The table lists band gap and mean nearest-neighbour distance for 16 crystals of space group C2. All values were calculated with PBEsol in VASP 6.6.1.

```
crystal,band gap (eV),mean nearest-neighbour distance (Å)
Ga5As3N2,0.173,2.1166
Cu3Au2Sn,0.000,2.6375
HfWO5,2.427,1.8962
ZnAl4CdSe8,2.069,2.4234
Ga3SbAs2,0.154,2.4834
Mg3ZnC4N8,3.761,1.4278
TiSnO4,2.288,1.8610
Li2In4Bi2Se3S,0.000,2.5809
AlGa3Ag4Se8,0.420,2.4628
ZrHfTi2Si6Ge2,0.000,2.6001
Cu2IN,0.000,2.0281
Ti2Si3Ge,0.000,2.5467
Al2GaIn2N5,1.442,1.9514
ZrTiSi3Ge,0.000,2.6075
SiGeSn2Se4S4,1.571,2.2692
SiC3O8,6.578,1.3937
```

Where the band gap is larger, the mean nearest-neighbour distance is mostly smaller. An exception: AlGa3Ag4Se8 has a larger band gap than Cu2IN (0.420 eV against 0.000 eV), yet its mean nearest-neighbour distance of 2.4628 Å is larger than the 2.0281 Å of Cu2IN. The same happens for ZnAl4CdSe8 and Ga5As3N2. Of the two, ZnAl4CdSe8 has the larger band gap (2.069 eV vs. 0.173 eV). Its mean nearest-neighbour distance is still larger (2.4234 Å vs. 2.1166 Å).

Not all of these crystals are known to be makeable. The calculations do not settle this, and some exist only on paper.